# Density, volume per atom and elastic constant C13 of crystals of three elements

MACE calculations with MACE-MPA-0 gave the density, volume per atom and elastic constant C13 of the 7 crystals of three elements in the table. Unlike the other columns, the mean atomic mass is fixed by the formula alone.

| crystal | density (g/cm³) | mean atomic mass (u) | volume per atom (Å³) | C13 (GPa) |
|---|---|---|---|---|
| TiMoC (P3m1) | 7.004 | 51.94 | 12.3 | 168.70 |
| LaZnRu2 (P6_3/mmc) | 9.123 | 101.61 | 18.5 | 83.20 |
| FeCoSn2 (P6/mmm) | 8.414 | 88.05 | 17.4 | 55.16 |
| MgCdS2 (I-42d) | 3.388 | 50.21 | 24.6 | 47.63 |
| In2TeO2 (I4/mmm) | 7.191 | 77.85 | 18.0 | 34.18 |
| SnPb4Se5 (I4/mmm) | 7.502 | 134.24 | 29.7 | 16.44 |
| Y2PBr3 (P4/mmm) | 4.075 | 74.75 | 30.5 | 3.12 |

- Sorting by elastic constant C13 roughly reverses the order by volume per atom, with smaller volumes per atom mostly among crystals of higher elastic constant C13.
- The tendency fails for LaZnRu2 compared with FeCoSn2. Its elastic constant C13 is higher (83.20 GPa against 55.16 GPa), but its volume per atom is larger (18.5 Å³ against 17.4 Å³).
- The elastic constant C13 is highest for TiMoC (168.70 GPa) and lowest for Y2PBr3 (3.12 GPa).